## Crystals that contain silver: effective electron mass, minimum direct gap, elastic constant C12 and elastic constant C33

For 19 crystals that contain silver, the effective electron mass, minimum direct gap, elastic constant C12 and elastic constant C33 were calculated with PBE using VASP, and the results are collected in the table below.

```
crystal	electron mass (mₑ)	minimum direct gap (eV)	C12 (GPa)	C33 (GPa)
GaAgO2 (P6_3/mmc)	0.3	1.64	80.7	381.96
Al2CuAgO4 (P-6m2)	0.6	1.82	74.6	469.15
YAgS2 (R-3m)	1.1	2.25	52.5	72.65
Ba2InAgO4 (P4/mmm)	0.3	1.46	44.0	152.91
AlGaAg2Se4 (I-4)	0.1	0.65	44.0	62.55
KNbAg2S4 (I-42m)	0.5	0.90	41.3	27.06
YAgSe2 (P3m1)	0.2	1.00	40.9	63.68
Ag3Br2Cl (P-3m1)	0.2	0.99	35.0	48.62
Ag3IBr2 (P-3m1)	0.2	0.79	31.6	46.56
Ag6MoSiO8 (R3)	0.6	0.93	30.0	81.06
Li7Ag2N3 (R-3m)	0.2	1.17	29.8	220.91
CsAgF2 (P4/mmm)	0.5	1.87	28.2	59.96
CuAgCl2 (R3m)	0.2	0.32	28.0	65.25
NaAgCl2 (R-3m)	0.4	2.57	26.9	41.35
CuAgBr2 (P3m1)	0.1	0.39	26.4	58.83
NaAgS (I4/mmm)	0.4	2.47	26.0	47.01
Na3Ag2Cl5 (R-3m)	0.4	2.65	24.3	41.88
NaAgSe (I4/mmm)	0.4	2.01	22.2	41.39
CsAg3O2 (P-3m1)	1.3	1.48	14.5	11.80
```

- Crystals with a higher elastic constant C33 tend, on the whole, to have a higher elastic constant C12 as well.
- One departure from the trend involves CuAgCl2 and KNbAg2S4. The elastic constant C33 is 65.25 GPa for CuAgCl2 and 27.06 GPa for KNbAg2S4, whereas the elastic constant C12 is 28.0 GPa and 41.3 GPa respectively, so the elastic constant C12 of CuAgCl2 is lower despite its higher elastic constant C33.
- The comparison of Li7Ag2N3 with AlGaAg2Se4 gives a further counter-example. The elastic constant C33 of Li7Ag2N3 is higher (220.91 GPa versus 62.55 GPa), yet its elastic constant C12 is lower, at 29.8 GPa as opposed to 44.0 GPa.
- At 80.7 GPa, the elastic constant C12 of GaAgO2 exceeds that of every other entry, and at 14.5 GPa, the elastic constant C12 of CsAg3O2 is below all the rest.